## Computed transverse speed of sound, mean nearest-neighbour distance and Poisson's ratio for a set of crystals of two elements

For 8 crystals of two elements, the transverse speed of sound, mean nearest-neighbour distance and Poisson's ratio are given in the following table. The values were obtained from calculations with r2SCAN in the unnamed code.

```
crystal,structure,transverse speed of sound (km/s),mean nearest-neighbour distance (Å),Poisson's ratio
TaIr5,C2/m,3.1,2.7285,0.256
ThRh,Cmcm,1.4,2.8633,0.413
Nb3Se4,P6_3/m,2.7,2.6067,0.249
VCu2,Immm,2.5,2.4507,0.372
GePb,wurtzite,1.8,2.7407,0.266
TaN,I4_1md,4.2,2.2148,0.199
SiSn,P2_1,2.9,2.5440,0.193
WB,I4_1/amd,3.8,2.1021,0.245
```

- The largest mean nearest-neighbour distance in the table is found for ThRh (2.8633 Å), and the smallest mean nearest-neighbour distance for WB (2.1021 Å).
- In general, the transverse speed of sound tends to be lower where the mean nearest-neighbour distance is larger. This is a tendency, not a strict rule.
- The trend does not hold everywhere. Compared with VCu2, TaIr5 has a larger mean nearest-neighbour distance (2.7285 Å against 2.4507 Å), but its transverse speed of sound is higher (3.1 km/s against 2.5 km/s).
- The mean nearest-neighbour distance of TaIr5 (2.7285 Å) is close to that of GePb (2.7407 Å). Their transverse speed of sound, however, differs clearly, with 3.1 km/s for TaIr5 against 1.8 km/s for GePb.